The numbers below are calculated, not measured: minimum direct gap, ionisation energy and surface energy for 15 films that contain hafnium, obtained with r2SCAN in VASP.

| crystal | crystal structure | film | minimum direct gap (eV) | ionisation energy (eV) | surface energy (J/m²) |
|---|---|---|---|---|---|
| HfSnO4(010) | P2_1/c | 4.8 Å | 2.945 | 8.08 | 1.5 |
| Zr2HfTiO8(010) | Cmmm | 6.8 Å | 3.974 | 7.65 | 0.8 |
| ZrHfO4(010) | Pc | 10.5 Å | 4.480 | 7.44 | 1.5 |
| HfTiO4(001) | C2/m | 12.9 Å | 3.702 | 7.00 | 0.7 |
| Sc2HfGeO7(010) | Cm | 13.2 Å | 4.421 | 6.92 | 1.3 |
| HfTiS4(010) | Pc | 6.2 Å | 1.522 | 6.90 | 0.2 |
| HfO2(001) | P4_2/mnm | 6.4 Å | 4.873 | 6.70 | 1.8 |
| HfSnS4(110) | Imma | 5.2 Å | 1.646 | 6.25 | 0.4 |
| Zr2HfS6(11-20) | P-3m1 | 7.0 Å | 1.435 | 6.07 | 0.1 |
| SrHfO3(100) | Pnma | 8.7 Å | 4.076 | 6.02 | 1.5 |
| MgHf2O5(001) | Cmcm | 10.4 Å | 4.378 | 5.64 | 1.9 |
| Hf2N2O(101) | I4/mmm | 3.7 Å | 3.799 | 5.40 | 1.1 |
| HfTe2(001) | Fd-3m | 5.6 Å | 1.061 | 5.30 | 0.4 |
| SrHfSb2(11-20) | R-3m | 4.2 Å | 1.200 | 4.41 | 0.6 |
| BaHfAs2(11-20) | R-3m | 8.0 Å | 0.530 | 3.47 | 0.7 |

On the whole, minimum direct gap and surface energy rise together here. Where the minimum direct gap is larger, the surface energy is usually higher as well. HfTiS4(010) and BaHfAs2(11-20) go against the trend. The minimum direct gap is larger for HfTiS4(010) (1.522 eV versus 0.530 eV), but the surface energy of HfTiS4(010) (0.2 J/m²) is lower than that of BaHfAs2(11-20) (0.7 J/m²). If you take the 9 entries that contain oxygen, their surface energy averages 1.3 J/m². For the others the average is 0.4 J/m². The surface energy ranges from 0.1 J/m² for Zr2HfS6(11-20) up to 1.9 J/m² for MgHf2O5(001).